## Computed values: band gaps of crystals that contain indium

Below are the band gaps of 8 crystals that contain indium. We calculated them with r2SCAN, using VASP. The calculations used structures already relaxed with a different method, PBE. One column is different: the mean atomic mass is taken from the formula, not from the calculations.

```
crystal    structure  band gap (eV)  mean atomic mass (u)
Sr2TaInO6       C2/m          4.372                 56.70
In2BAs2N        P3m1          0.000                 67.38
InPt5As       P4/mmm          0.000                166.45
In2AgSn       P4/mmm          0.000                114.05
GaInN2         I-42d          0.646                 53.14
Ga2InN3         P3m1          0.553                 49.38
InPd            P3m1          0.000                110.62
YSc2In2N5       C2/m          1.828                 47.85
```

Here band gap and mean atomic mass mostly move in opposite directions. A larger band gap usually comes with a lower mean atomic mass. Sr2TaInO6 and Ga2InN3 break the pattern. With 4.372 eV against 0.553 eV, Sr2TaInO6 has the larger band gap. Its mean atomic mass of 56.70 u is higher than the 49.38 u of Ga2InN3.